Crystals of space group Cm that contain sulfur and their band gaps

For 11 crystals of space group Cm that contain sulfur I have computed the band gaps with LDA, using GPAW 26.7.0 with local orbitals. The results are collected in the table below. Before these calculations, I relaxed the structures with a different method, PBE+D3(BJ). The mean atomic mass in the table is not a result of the calculations. It follows directly from the chemical formula.

```
crystal    band gap (eV)  mean atomic mass (u)
W2MoSe3S3           0.78                    89
W3MoSe2S6           0.76                    83
Al4Te2SeS           0.71                    59
Mo2SeS3             0.68                    61
Sn3Se4S2            0.44                    82
Ga4Te2SeS           0.43                    81
HfSeS               0.31                    97
Hf3Se5S             0.20                   107
In4Te2SeS           0.19                   103
Zr3Se5S             0.00                    78
NbWS4               0.00                    67
```

The band gap gives little indication of the mean atomic mass here. The two do not appear to be related in any clear way. A steady fall of the band gap appears in the series Al4Te2SeS 0.71 eV, Ga4Te2SeS 0.43 eV, In4Te2SeS 0.19 eV, in which only one element changes, moving down a group. Averaged over the 3 crystals that contain molybdenum, the band gap is 0.74 eV. For the remaining crystals the mean is 0.28 eV.